Formation energy, mean nearest-neighbour distance and density computed for crystals that contain nickel

Listed below are the formation energy, mean nearest-neighbour distance and density of 12 crystals that contain nickel, as calculated using PET-OMat-S and the UPET 0.3.1 code. The mean atomic mass listed in the table follows from the composition and requires no calculation.

| crystal | structure | formation energy (eV/atom) | mean nearest-neighbour distance (Å) | density (g/cm³) | mean atomic mass (u) |
|---|---|---|---|---|---|
| FeNiMo | P3m1 | 0.206 | 2.55 | 9.0 | 70.2 |
| CdNiBi8 | C222 | 0.092 | 2.88 | 10.2 | 184.3 |
| NiCu2 | I4/mmm | 0.011 | 2.50 | 9.0 | 61.9 |
| NiGe | CsCl type | -0.067 | 2.57 | 8.3 | 65.7 |
| Ni5IrWMo | Amm2 | -0.101 | 2.54 | 12.8 | 95.7 |
| Mg2Ni4RhRuC2 | I4/mmm | -0.180 | 2.10 | 7.2 | 51.1 |
| CoNi2Si3Ge3 | I-4m2 | -0.250 | 2.39 | 6.2 | 53.2 |
| DyFeNi4 | P-6m2 | -0.254 | 2.49 | 9.1 | 75.5 |
| Co2Ni2PdSi10 | Imm2 | -0.375 | 2.33 | 5.1 | 41.5 |
| NiRuSi2 | P4/mmm | -0.429 | 2.48 | 7.5 | 54.0 |
| Ni3Si2 | P-6m2 | -0.440 | 2.30 | 6.4 | 46.4 |
| Ti2V2NiSi3 | Pm | -0.525 | 2.43 | 5.1 | 42.6 |

The data suggest that the formation energy is generally higher in crystals whose mean nearest-neighbour distance is larger. One departure from the trend involves NiRuSi2 and Mg2Ni4RhRuC2: NiRuSi2 has the larger mean nearest-neighbour distance of the two (2.48 Å versus 2.10 Å) but the lower formation energy (-0.429 eV/atom versus -0.180 eV/atom).